Values of lattice parameter a and density for 11 crystals with the rock-salt structure. They were calculated in VASP 6.6.1 with PBEsol+D3(BJ). Mean atomic mass does not depend on the calculations. The formula fixes it.

```
crystal	a (Å)	density (g/cm³)	mean atomic mass (u)
WGe	5.06	13.18	128.24
LuN	4.67	12.30	94.49
CdSe	5.57	7.36	95.69
EuS	5.63	6.83	92.01
LaSb	6.36	6.72	130.34
FeO	4.23	6.31	35.92
NbSi	5.04	6.28	60.50
CdS	5.35	6.27	72.23
MnO	4.45	5.34	35.47
YS	5.40	5.10	60.48
MgS	5.12	2.80	28.18
```

The density of WGe is 13.18 g/cm³, the highest here. The density of MgS is 2.80 g/cm³, the lowest here. A higher density mostly goes with a higher mean atomic mass in this table. LuN goes against this: its density is higher than that of LaSb (12.30 g/cm³ against 6.72 g/cm³), yet its mean atomic mass is lower (94.49 u against 130.34 u). LaSb: heavier atoms than LuN, yet less dense. Cause: volume per atom 32.21 Å³ against 12.76 Å³. The mean density is 5.25 g/cm³ over the 4 crystals that contain sulfur. Over the others it is 8.21 g/cm³.